Below, the formation energy, mean nearest-neighbour distance and density of 17 crystals that contain indium are shown. These values were obtained from PBE calculations in CP2K 2026.2.

```
crystal               formation energy (eV/atom)  mean nearest-neighbour distance (Å)  density (g/cm³)
Li2ScInI6 (Fm-3m)                          -0.95                                3.220             3.32
In4Sb3As (Cmmm)                             0.10                                3.129             6.91
InAu4Sb (C2)                               -0.01                                2.903            13.00
MgAl10In (C2/m)                             0.07                                2.868             3.17
In3Sb2P (I4/mmm)                            0.05                                2.854             6.37
Al2InSb3 (I-4m2)                           -0.16                                2.735             4.58
Zr2InS3 (P-3m1)                            -1.30                                2.730             4.91
Al2In3Sb4P (R3m)                           -0.14                                2.710             4.74
In2NiAu (P2/m)                             -0.16                                2.710             9.84
AlGaIn2Sb2As2 (Pmm2)                       -0.21                                2.628             4.97
In4BAs2P3 (R3m)                             0.04                                2.453             4.74
Al2Ga5InP8 (Cm)                            -0.47                                2.395             3.66
CuInS2 (I-42d)                             -0.54                                2.384             4.57
ScAl2InN4 (R3m)                            -0.89                                2.151             5.39
In4BAs2N3 (R3m)                             0.41                                2.146             5.74
AlInCu2W4O16 (C2)                          -1.96                                1.886             7.61
InBN2 (R3m)                                 0.19                                1.718             5.86
```

Of all entries, the density of InAu4Sb is highest (13.00 g/cm³). That of MgAl10In is lowest (3.17 g/cm³). A clear link between density and formation energy is not seen here. Zr2InS3 and AlGaIn2Sb2As2 have nearly the same density: 4.91 g/cm³ and 4.97 g/cm³. Their formation energy differs clearly, -1.30 eV/atom against -0.21 eV/atom.